# Band gaps in crystals of space group P3m1

For 18 crystals of space group P3m1 I computed the band gaps using mBJ as implemented in VASP. The values are collected below. The crystal structures were relaxed beforehand with PBEsol, not with the method used here. The mean atomic mass is determined by the formula and is not a computed result.

```
crystal    mean atomic mass (u)  band gap (eV)
AlBN2                        16            5.7
ScAlN2                       25            3.9
ScInO3                       42            3.9
MgBeSe2                      48            3.8
MgZn2SeS2                    50            3.3
Zn3SeS2                      57            3.1
Mg4Te2SeS                    58            2.9
Zn3HgSeS3                    71            2.1
AlGaInP3                     51            2.0
Zn4Te2SeS                    78            1.8
InBN2                        38            1.5
Cd4TeSeS2                    90            1.2
ZnCdTeSe                     96            1.1
GaIn3N4                      59            1.1
GaIn5N6                      61            1.0
In3As2P                      88            0.8
ZnHgTeS                     106            0.7
Al2BiAs                      84            0.3
```

AlBN2 has the largest band gap in the table, 5.7 eV, and Al2BiAs the smallest, 0.3 eV. As a rule, a larger band gap goes with a lower mean atomic mass in this table. Compare Zn3SeS2 with InBN2: the first has the larger band gap (3.1 eV against 1.5 eV) and still the higher mean atomic mass (57 u against 38 u).